All values below come from PBEsol calculations in CP2K and give the effective electron mass and minimum direct gap of 12 crystals of three elements. Structure relaxation precedes these calculations and uses r2SCAN.

| crystal | electron mass (mₑ) | minimum direct gap (eV) |
|---|---|---|
| Y2Br3N (Ibam) | 1.174 | 2.8 |
| Cs3AuGe4 (Pmmn) | 0.783 | 0.9 |
| HfGeO4 (P6_3mc) | 0.733 | 4.6 |
| HfZnO3 (R-3) | 0.392 | 4.1 |
| Na3YBr6 (Fm-3m) | 0.398 | 3.0 |
| NaAsF6 (R-3) | 0.766 | 5.1 |
| HfGeO4 (P321) | 0.646 | 3.9 |
| Ge5SnN8 (Pm) | 0.221 | 1.6 |
| NaAuBr2 (R-3m) | 0.232 | 0.7 |
| YAlO3 (Imma) | 0.743 | 4.3 |
| Na2NiO2 (Immm) | 1.130 | 1.0 |
| KAgO (I4/mmm) | 0.565 | 1.6 |

In this set, effective electron masses do not follow minimum direct gaps in any clear way. The 3 crystals that contain hafnium have a mean minimum direct gap of 4.2 eV, the rest 2.3 eV.